The numbers in this table are calculated, not measured: volume per atom and formation energy for 19 crystals that contain antimony, from MACE-MPA-0 runs in MACE. The mean atomic mass doesn't depend on the calculations at all. It follows from the formula.

```json
[
  {"crystal": "Rb2NaSbI6", "structure": "P4/mmm", "volume per atom (Å³)": 47.16, "formation energy (eV/atom)": -1.097, "mean atomic mass (u)": 108},
  {"crystal": "GaIn4Sb4P", "structure": "Cm", "volume per atom (Å³)": 32.55, "formation energy (eV/atom)": -0.137, "mean atomic mass (u)": 105},
  {"crystal": "In3SbAs2", "structure": "P3m1", "volume per atom (Å³)": 31.88, "formation energy (eV/atom)": -0.184, "mean atomic mass (u)": 103},
  {"crystal": "GeSb2Te2S2", "structure": "Cm", "volume per atom (Å³)": 31.10, "formation energy (eV/atom)": -0.095, "mean atomic mass (u)": 91},
  {"crystal": "Ge2BiSbTeSe4", "structure": "Cm", "volume per atom (Å³)": 29.74, "formation energy (eV/atom)": -0.216, "mean atomic mass (u)": 102},
  {"crystal": "In2AuSb3", "structure": "P-3m1", "volume per atom (Å³)": 27.51, "formation energy (eV/atom)": -0.028, "mean atomic mass (u)": 132},
  {"crystal": "GeSb2Se4", "structure": "I-4m2", "volume per atom (Å³)": 26.50, "formation energy (eV/atom)": -0.161, "mean atomic mass (u)": 90},
  {"crystal": "Al2SbAs", "structure": "F-43m", "volume per atom (Å³)": 26.37, "formation energy (eV/atom)": -0.293, "mean atomic mass (u)": 63},
  {"crystal": "AlGa7Sb3As5", "structure": "Cm", "volume per atom (Å³)": 25.85, "formation energy (eV/atom)": -0.265, "mean atomic mass (u)": 78},
  {"crystal": "Ga3SbAsP", "structure": "P3m1", "volume per atom (Å³)": 24.61, "formation energy (eV/atom)": -0.266, "mean atomic mass (u)": 73},
  {"crystal": "Al2Ga3SbAs4", "structure": "R3m", "volume per atom (Å³)": 24.60, "formation energy (eV/atom)": -0.346, "mean atomic mass (u)": 68},
  {"crystal": "Ti2Sb", "structure": "I4/mmm", "volume per atom (Å³)": 18.64, "formation energy (eV/atom)": -0.480, "mean atomic mass (u)": 72},
  {"crystal": "Au2SbAsO8", "structure": "C2", "volume per atom (Å³)": 17.95, "formation energy (eV/atom)": -0.855, "mean atomic mass (u)": 60},
  {"crystal": "Al2Ga3SbAs3N3", "structure": "P31m", "volume per atom (Å³)": 17.91, "formation energy (eV/atom)": -0.146, "mean atomic mass (u)": 54},
  {"crystal": "Mn2CoNiSb2", "structure": "R3m", "volume per atom (Å³)": 17.04, "formation energy (eV/atom)": -0.196, "mean atomic mass (u)": 79},
  {"crystal": "VFeSb", "structure": "half-Heusler", "volume per atom (Å³)": 16.20, "formation energy (eV/atom)": -0.120, "mean atomic mass (u)": 76},
  {"crystal": "FeCu3Sb2", "structure": "P4mm", "volume per atom (Å³)": 16.04, "formation energy (eV/atom)": 0.124, "mean atomic mass (u)": 82},
  {"crystal": "Cu4SbAs", "structure": "P4mm", "volume per atom (Å³)": 15.52, "formation energy (eV/atom)": 0.033, "mean atomic mass (u)": 75},
  {"crystal": "LiTi2SbO6", "structure": "R3", "volume per atom (Å³)": 11.89, "formation energy (eV/atom)": -2.572, "mean atomic mass (u)": 32}
]
```

Of all crystals in the table, Rb2NaSbI6 has the largest volume per atom (47.16 Å³) and LiTi2SbO6 the smallest volume per atom (11.89 Å³). There is a general tendency for a higher mean atomic mass to come with a larger volume per atom. Not every pair follows it. For FeCu3Sb2 the mean atomic mass is 82 u and for Al2SbAs it is 63 u, but the volume per atom of FeCu3Sb2 (16.04 Å³) is smaller than that of Al2SbAs (26.37 Å³). Cu4SbAs also goes against the trend when compared with Au2SbAsO8. It has the higher mean atomic mass, 75 u to 60 u, and still its volume per atom of 15.52 Å³ is smaller than the 17.95 Å³ found for Au2SbAsO8. On average, the volume per atom is 30.65 Å³ for the 3 crystals that contain indium and 22.95 Å³ for the others.